Computed minimum direct gap, electron affinity and ionisation energy for films that contain oxygen

The table below lists the minimum direct gap, electron affinity and ionisation energy of 9 films that contain oxygen, all calculated with PBEsol0 in the unnamed plane-wave code. The geometries entering these calculations come from an earlier relaxation with PBE.

| crystal | crystal structure | film | minimum direct gap (eV) | electron affinity (eV) | ionisation energy (eV) |
|---|---|---|---|---|---|
| Sn3PbO8(010) | Cmmm | 6.9 Å | 2.4 | 6.918 | 9.2 |
| Rh2O3(0001) | R-3c | 18.7 Å | 2.6 | 3.617 | 6.3 |
| ZrSO(100) | P4/nmm | 14.4 Å | 2.8 | 4.165 | 6.9 |
| In2MoO6(001) | P4_2/mnm | 19.3 Å | 3.1 | 2.802 | 5.9 |
| Mg2ZnO3(001) | Immm | 9.1 Å | 3.5 | 2.226 | 5.7 |
| Ba2ZnMoO6(110) | Fm-3m | 11.6 Å | 3.9 | 2.911 | 6.8 |
| ScAl2InO6(001) | P2_1/c | 10.3 Å | 4.0 | 4.537 | 8.6 |
| HfTiO4(001) | P2/c | 7.6 Å | 4.8 | 3.193 | 8.0 |
| La2O3(0001) | P-3m1 | 18.6 Å | 6.2 | 0.809 | 6.9 |

The highest ionisation energy in the table belongs to Sn3PbO8(010) (9.2 eV), the lowest to Mg2ZnO3(001) (5.7 eV). Crystals with a larger electron affinity tend to have a higher ionisation energy as well, although the trend is not without exceptions. An exception is found in Rh2O3(0001) and La2O3(0001), where the crystal with the larger electron affinity, Rh2O3(0001) (3.617 eV against 0.809 eV), has the lower ionisation energy, 6.3 eV against 6.9 eV.